## Crystals that contain palladium: density of states near the Fermi level, formation energy and volume per atom

For this exercise I calculated the density of states near the Fermi level, formation energy and volume per atom of 16 crystals that contain palladium with PBEsol, running VASP 6.6.1, and collected the results in the table below. The mean atomic mass in the table is not a result of the calculations. It follows from the formula alone.

| crystal | structure | DOS within 0.2 eV of the Fermi level (states/eV per atom) | formation energy (eV/atom) | volume per atom (Å³) | mean atomic mass (u) |
|---|---|---|---|---|---|
| Fe2CoPdB4 | Pm | 0.5 | −0.32 | 8.26 | 40 |
| Mn3Co3Pd | R3 | 1.4 | 0.11 | 10.80 | 64 |
| Mn5Co4Pd | P4/mmm | 0.8 | 0.02 | 11.77 | 62 |
| FeNi2Pd | Pmm2 | 0.8 | −0.05 | 11.78 | 70 |
| Fe3Pd | C2/m | 1.0 | 0.10 | 12.34 | 68 |
| Sr2PdWO6 | Fm-3m | 0.3 | −2.19 | 13.13 | 56 |
| CoPd5 | C2/m | 1.3 | 0.03 | 14.01 | 99 |
| Pd2Pt2SiGe | P-6m2 | 0.6 | −0.38 | 14.43 | 117 |
| AlAuPd6 | P4/mmm | 0.9 | −0.35 | 14.67 | 108 |
| PdPtSi2 | P2_1/m | 0.2 | −0.70 | 14.73 | 89 |
| AlPd2Ge | C222 | 0.5 | −0.44 | 15.11 | 78 |
| PdIr3SiGe3 | Pm | 0.3 | −0.49 | 15.20 | 116 |
| PdSi2 | fluorite | 0.3 | −0.29 | 15.87 | 54 |
| ZrHfPd2Si4 | Pm | 0.4 | −0.57 | 15.88 | 74 |
| In2Ni2Pd | P3m1 | 0.5 | −0.21 | 16.14 | 91 |
| Ag3Pd3Sn2 | R3m | 0.3 | −0.31 | 16.73 | 110 |

A higher formation energy tends to come with a higher density of states near the Fermi level here, although the pattern is not strict. Among the exceptions I count PdSi2 and AlPd2Ge. Here the crystal with the higher formation energy, PdSi2 (−0.29 eV/atom against −0.44 eV/atom), has the lower density of states near the Fermi level (0.3 states/eV per atom against 0.5 states/eV per atom).

In2Ni2Pd and AlAuPd6 do not follow the tendency either: In2Ni2Pd has the higher formation energy (−0.21 eV/atom against −0.35 eV/atom), yet its density of states near the Fermi level is lower (0.5 states/eV per atom against 0.9 states/eV per atom). Of all entries, Mn3Co3Pd has the highest density of states near the Fermi level, at 1.4 states/eV per atom, and PdPtSi2 the lowest, at 0.2 states/eV per atom.